Point defects in crystals that contain fluorine: maximum atomic spin moment and maximum gap near the Fermi level

The table lists the maximum atomic spin moment and maximum gap near the Fermi level of 8 point defects in crystals that contain fluorine. All values were calculated with HSE06 in the unnamed plane-wave code. All crystal structures came from an earlier relaxation with PBEsol.

```
crystal,crystal structure,defect,max. spin moment of an atom (μB),max. gap near the Fermi level (eV)
CoF2,P4_2/mnm,"Cu-doped, −1.6% biaxial strain in the (001) plane, cell of 24 atoms",2.63,2.3
Fe2TeSO8F2,C2,"O interstitial, cell of 29 atoms",4.06,3.4
MnNiF4,Cmmm,"F vacancy (next to 1 Mn and 2 Ni), cell of 23 atoms",4.20,1.8
NaLiCr2F8,Immm,"Pb-doped, cell of 36 atoms",2.41,3.3
RbBF4,Cmcm,"Zn-doped, cell of 36 atoms",0.28,6.5
SrCaF4,P4/mmm,"Ca vacancy, cell of 47 atoms",0.20,8.6
CdPtF6,R-3,"F interstitial, cell of 33 atoms",0.20,3.6
K2TiF6,P-3m1,"F interstitial, cell of 28 atoms",0.47,4.3
```

Of all entries, the Ca vacancy in SrCaF4 had the largest maximum gap near the Fermi level, at 8.6 eV, and the F vacancy in MnNiF4 the smallest, at 1.8 eV. A larger maximum atomic spin moment tended to go with a smaller maximum gap near the Fermi level in this table. Not every pair followed it. Zn-doped RbBF4 had a larger maximum atomic spin moment than the F interstitial in CdPtF6 (0.28 μB against 0.20 μB), but a maximum gap near the Fermi level of 6.5 eV, which was larger than the 3.6 eV of the F interstitial in CdPtF6.